### Exercise: band gap, volume per atom, density and formation energy for a set of crystals of space group C2/m

Consider the following 8 crystals of space group C2/m. Their band gap, volume per atom, density and formation energy were calculated using the unnamed code at the r2SCAN+D3(BJ) level, and the results are given in the table.

| crystal | band gap (eV) | volume per atom (Å³) | density (g/cm³) | formation energy (eV/atom) |
|---|---|---|---|---|
| TiZnO3 | 2.32 | 11.13 | 4.810 | -2.61 |
| Mg2GeSnO6 | 3.27 | 9.87 | 5.650 | -2.23 |
| CdHgCl4 | 2.84 | 25.25 | 4.985 | -1.11 |
| ScInN2 | 1.85 | 11.89 | 6.558 | -1.10 |
| BiSbS3 | 1.26 | 25.84 | 5.487 | -0.38 |
| BiSbSe3 | 0.71 | 28.50 | 6.614 | -0.31 |
| BiSbTe3 | 0.35 | 33.93 | 6.985 | -0.14 |
| In3Cu2 | 0.00 | 18.93 | 8.274 | 0.14 |

The formation energy and the density broadly rise together: the crystals with a higher formation energy are, for the most part, those with a higher density. This does not hold for every pair. Although the formation energy of CdHgCl4 (-1.11 eV/atom) is higher than that of Mg2GeSnO6 (-2.23 eV/atom), the density of CdHgCl4 is lower: 4.985 g/cm³ against 5.650 g/cm³. Of all the crystals listed, In3Cu2 has the highest density (8.274 g/cm³) and TiZnO3 the lowest (4.810 g/cm³). Although CdHgCl4 and ScInN2 share practically the same formation energy (-1.11 eV/atom, -1.10 eV/atom), their densities of 4.985 g/cm³ and 6.558 g/cm³ are clearly apart. Down one group of the periodic table the density rises at every step: BiSbS3 5.487 g/cm³, BiSbSe3 6.614 g/cm³, BiSbTe3 6.985 g/cm³.